Densities of states near the Fermi level for a set of crystals of four elements

This table gives the densities of states near the Fermi level of 9 crystals of four elements. The figures were calculated, using WC within Quantum ESPRESSO 7.5. Note for reference: the atomic positions and cells were relaxed with LDA before these calculations were run. The mean atomic mass is simply read off from the formula of each crystal, not obtained from the calculations.

```
crystal     structure  mean atomic mass (u)  DOS within 0.2 eV of the Fermi level (states/eV per atom)
MnAuC2O6          R-3                    37                                                      0.376
AlGa3SbN3        Pmm2                    50                                                      0.167
HfNb2VN4         P2/m                    59                                                      0.535
ZrVSiGe          Pmm2                    61                                                      0.540
NiPdSiGe       Pmn2_1                    66                                                      0.263
NiHgPd2O4        C2/m                    67                                                      0.414
CoHgPd2O4        C2/m                    67                                                      0.456
ZrHfSiGe         Pmm2                    93                                                      0.382
Zn3Tl2TeN2     P6/mmm                    95                                                      0.101
```

Of the crystals listed, ZrVSiGe has the highest density of states near the Fermi level (0.540 states/eV per atom) and Zn3Tl2TeN2 the lowest (0.101 states/eV per atom). Sorting the crystals by mean atomic mass does not bring any clear order to the density of states near the Fermi level. With mean atomic masses of 66 u and 67 u, NiPdSiGe and CoHgPd2O4 are close in this respect, yet the density of states near the Fermi level is 0.263 states/eV per atom for the one and 0.456 states/eV per atom for the other.